For 6 point defects in crystals that contain boron we have calculated the distance to the site's neighbours, change in volume per atom and density of states near the Fermi level with PBEsol, using the unnamed plane-wave code, and the results are collected in the following table.

```
crystal   crystal structure                                                               defect  mean distance to neighbours (Å)  change in volume (%)  DOS within 0.4 eV of the Fermi level (states/eV per atom)
ThCr2B6                Immm                                                              5.56% F                             2.07                 2.617                                                       0.46
AlB2AsP2                 Cm  Si-doped, +3% biaxial strain in the (10-10) plane, cell of 24 atoms                             2.07                 0.994                                                       0.19
ThNi2B2C             I4/mmm                                           Fe-doped, cell of 30 atoms                             2.04                -0.045                                                       0.49
MgB2                 P6/mmm                                           Zn-doped, cell of 72 atoms                             2.48                -0.281                                                       0.22
WB3                    R-3m                                            C-doped, cell of 32 atoms                             1.66                -0.452                                                       0.13
ZrB2                 P6/mmm                                           Mo-doped, cell of 54 atoms                             2.50                -0.940                                                       0.15
```

As a broad tendency, the crystals with the larger change in volume per atom are also those with the higher density of states near the Fermi level, but the tendency admits exceptions. The tendency does not hold for ThCr2B6 with 5.56% F and Fe-doped ThNi2B2C. Here the crystal with the larger change in volume per atom, ThCr2B6 with 5.56% F (2.617 % against -0.045 %), has the lower density of states near the Fermi level: 0.46 states/eV per atom against 0.49 states/eV per atom. The change in volume per atom spans a range from -0.940 % for Mo-doped ZrB2 up to 2.617 % for ThCr2B6 with 5.56% F.